The table below lists the minimum optical phonon frequency, elastic constant C12, transverse speed of sound and shear modulus of 12 crystals of space group P4/nmm, as calculated with MACE-MPA-0 in MACE.

```
crystal   min. optical phonon at Γ (cm⁻¹)  C12 (GPa)  transverse speed of sound (km/s)  shear modulus (GPa)
Zn3SiO5                           -145.06      101.7                              3.19                51.89
KLaHfO4                             37.67       22.1                              2.52                39.11
NbCr2WN2                            40.53      252.6                              3.11                99.90
HfTaN                               56.31      178.8                              2.09                62.19
ZrSnTe                              78.08       79.0                              2.53                48.75
Li2CeP2                             81.07       11.4                              2.65                29.35
ZrCoGe2                             85.80       86.6                              3.21                78.17
FeRu                                92.57       81.1                              3.48               123.79
CaScSi                             111.18       24.5                              3.36                29.18
NbWC                               116.82      224.0                              3.31               131.52
ZrSiS                              141.75      112.7                              4.70               109.97
TiVC                               190.97      184.8                              5.13               139.83
```

For most pairs of crystals in the table, the one with the higher shear modulus also has the higher elastic constant C12. One departure from this pattern concerns FeRu and HfTaN. The shear modulus of FeRu is higher (123.79 GPa against 62.19 GPa), while its elastic constant C12 is lower (81.1 GPa against 178.8 GPa). Among the crystals listed, NbCr2WN2 has the highest elastic constant C12, at 252.6 GPa, and Li2CeP2 the lowest, at 11.4 GPa. In the table below, a negative frequency denotes an imaginary mode. Its presence indicates that the structure is not stable in this form.